### Calculated mean nearest-neighbour distance and lattice parameter b for crystals of space group C2/m that contain nitrogen

For 9 crystals of space group C2/m that contain nitrogen we have calculated the mean nearest-neighbour distance and lattice parameter b with PBEsol, using CP2K 2026.2, and the results are collected in the following table. Only the mean atomic mass stands apart from the calculated values, because it is determined by the formula.

| crystal | mean nearest-neighbour distance (Å) | mean atomic mass (u) | b (Å) |
|---|---|---|---|
| Hf8C3N3 | 2.2250 | 107.6 | 4.53 |
| TiNb4N5 | 2.1483 | 49.0 | 3.07 |
| Nb2VN3 | 2.1134 | 46.5 | 2.92 |
| Hf6Al2CN | 2.3664 | 115.1 | 3.31 |
| HfTiN2 | 2.1259 | 63.6 | 3.10 |
| Sc2AlN3 | 2.1332 | 26.5 | 3.08 |
| TaSN | 2.0679 | 75.7 | 3.79 |
| ZrNb4N5 | 2.1771 | 53.3 | 3.13 |
| HfNb4N5 | 2.1782 | 62.0 | 3.11 |

The lattice parameter b ranges from 2.92 Å for Nb2VN3 up to 4.53 Å for Hf8C3N3. On the whole, crystals with a larger lattice parameter b also tend to have a higher mean atomic mass, although the trend is not without exceptions.

The tendency does not hold for ZrNb4N5 and HfTiN2. With a larger lattice parameter b (3.13 Å against 3.10 Å), ZrNb4N5 still has a lower mean atomic mass (53.3 u against 63.6 u). The 4 crystals that contain niobium have a mean lattice parameter b of 3.06 Å, while the remaining ones average 3.56 Å.